For 12 crystals of two elements, the density and Debye temperature were calculated with PBEsol using Quantum ESPRESSO 7.5, and the results are collected in the table below.

```
crystal              density (g/cm³)  elastic Debye temperature (K)
NiW3 (Cu3Au type)               17.6                            314
Hf2Cu (I4/mmm)                  12.9                            276
HfMo2 (cubic Laves)             11.7                            315
VFe (CsCl type)                  7.7                            421
ZnSe (rock salt)                 6.6                            305
La2Se3 (P-3m1)                   5.9                            181
ZnO (zinc blende)                5.7                            384
BaBr2 (Pnma)                     5.0                            151
La2S3 (P-3m1)                    4.9                            240
InP (zinc blende)                4.8                            293
Al5Mo (P6_322)                   4.2                            647
AlN (R3m)                        3.2                            917
```

In this table the Debye temperature and the density vary without any obvious connection to one another. Comparing NiW3 with HfMo2 shows that similar Debye temperatures (314 K, 315 K) can coexist with quite different densities (17.6 g/cm³, 11.7 g/cm³).